**Computed bulk modulus, elastic constant C13 and Debye temperature for crystals of space group P3m1**

The bulk modulus, elastic constant C13 and Debye temperature reported here for 14 crystals of space group P3m1 are calculated values. I obtained them with PBEsol, as implemented in the unnamed code, and list them in the table.

| crystal | bulk modulus (GPa) | C13 (GPa) | elastic Debye temperature (K) |
|---|---|---|---|
| Mg2CdHgTe4 | 38.57 | 26.39 | 157.09 |
| Si7Sn5 | 62.62 | 33.30 | 313.36 |
| Ga2In4As3P3 | 63.67 | 35.47 | 284.80 |
| Al6SbP5 | 78.99 | 41.11 | 450.97 |
| MgZn2CdS4 | 66.72 | 45.23 | 297.75 |
| GaCuAg | 113.70 | 80.40 | 240.80 |
| Ga3InN4 | 169.62 | 93.44 | 527.02 |
| Ti3VAl2N2 | 171.15 | 98.88 | 750.82 |
| InCuPd2 | 138.85 | 110.26 | 262.80 |
| Hf2CrCN2 | 251.87 | 145.85 | 573.95 |
| Nb2WCN2 | 353.47 | 159.65 | 703.08 |
| Ta2WCN2 | 372.45 | 167.16 | 614.69 |
| TiV2MoN4 | 341.49 | 177.17 | 919.23 |
| ZrHf2WN4 | 290.07 | 192.35 | 490.35 |

The bulk modulus ranges from 38.57 GPa for Mg2CdHgTe4 to 372.45 GPa for Ta2WCN2. I observe a general tendency for the elastic constant C13 to be higher in crystals whose bulk modulus is higher, with some exceptions. An exception is Nb2WCN2: its bulk modulus of 353.47 GPa is higher than that of ZrHf2WN4 (290.07 GPa), but its elastic constant C13 is lower, 159.65 GPa compared with 192.35 GPa. The 3 crystals that contain tungsten have a mean bulk modulus of 338.66 GPa, compared with 136.11 GPa for the remaining ones.